Table of density and volume per atom for crystals of two elements

Below are 10 crystals of two elements with their density and volume per atom. The values come from PBE+D3 calculations in GPAW 26.7.0. The mean atomic mass is fixed by the formula and is not an output of the calculations.

| crystal | structure | density (g/cm³) | volume per atom (Å³) | mean atomic mass (u) |
|---|---|---|---|---|
| AlP | zinc blende | 2.336 | 20.60 | 28.98 |
| LiBr | zinc blende | 2.964 | 24.33 | 43.42 |
| ZnF2 | rutile | 4.793 | 11.94 | 34.46 |
| NaSn2 | I4/mmm | 5.321 | 27.09 | 86.80 |
| GaSb | zinc blende | 5.424 | 29.31 | 95.74 |
| BaSn | Cmcm | 5.425 | 39.18 | 128.02 |
| InSb | zinc blende | 5.587 | 35.16 | 118.29 |
| InSe | rock salt | 6.406 | 25.12 | 96.90 |
| CdTe | rock salt | 7.247 | 27.50 | 120.00 |
| LaPb3 | Cu3Au type | 10.681 | 29.56 | 190.13 |

BaSn has the largest volume per atom in the table (39.18 Å³) and ZnF2 the smallest (11.94 Å³). Crystals with a larger volume per atom mostly have a higher mean atomic mass as well. The tendency does not hold for AlP and ZnF2. Although AlP has the larger volume per atom of the two (20.60 Å³, 11.94 Å³), its mean atomic mass of 28.98 u is lower than the 34.46 u of ZnF2.